## Calculated change in volume per atom and substitution energy for point defects in crystals that contain tin

The table contains 6 point defects in crystals that contain tin together with their change in volume per atom and substitution energy, which were calculated with LDA in CP2K 2026.2.

```
crystal,crystal structure,defect,change in volume (%),substitution energy (eV)
CdSnS3,R32,"Zn-doped, cell of 40 atoms",-1.2,-0.201
Sn3Te2Se,P-3m1,"Br-doped, cell of 24 atoms",2.1,0.068
Si7Sn,Amm2,"Bi-doped, cell of 32 atoms",0.3,0.956
MgSnAsP,I2_12_12_1,"Bi-doped, cell of 32 atoms",1.3,1.344
TiSn2Se5S,P3m1,"Sb-doped, cell of 36 atoms",0.7,1.400
SnO,P4/nmm,"C-doped, cell of 32 atoms",-0.5,6.532
```

Sorting the crystals by substitution energy did not bring them into any recognisable order of change in volume per atom. Only neutral defects were considered, with energies given relative to exchanging atoms with the pure elements.